Crystals that contain silver: maximum zone-centre phonon frequency without LO shift and minimum optical phonon frequency

This table summarizes maximum zone-centre phonon frequency without LO shift and minimum optical phonon frequency of 6 crystals that contain silver, as computed at the r2SCAN+rVV10 level with VASP. The formula alone determines the mean atomic mass listed in the table.

```
crystal,"max. phonon at Γ, no LO shift (cm⁻¹)",mean atomic mass (u),min. optical phonon at Γ (cm⁻¹)
MgAgBO3 (P6_3/mmc),1226.6,31.83,-201.32
AgIO4 (I-42m),810.8,49.79,82.69
Ag2ReCl6 (R-3),354.2,68.29,18.58
InAgSe2 (P-4m2),210.9,95.16,20.55
InCuAgPd (F-43m),176.5,98.16,121.03
AgMo3 (Cu3Au type),241.6,98.93,162.02
```

Minimum optical phonon frequencies range from -201.32 cm⁻¹ for MgAgBO3 to 162.02 cm⁻¹ for AgMo3. Crystals with a higher mean atomic mass tend to have a higher minimum optical phonon frequency as well. An exception is Ag2ReCl6, whose mean atomic mass of 68.29 u exceeds that of AgIO4 (49.79 u), yet whose minimum optical phonon frequency (18.58 cm⁻¹) is lower than that of AgIO4 (82.69 cm⁻¹).

In the table below, imaginary phonon frequencies are listed as negative values. Their presence shows that the structure, as given, is not stable.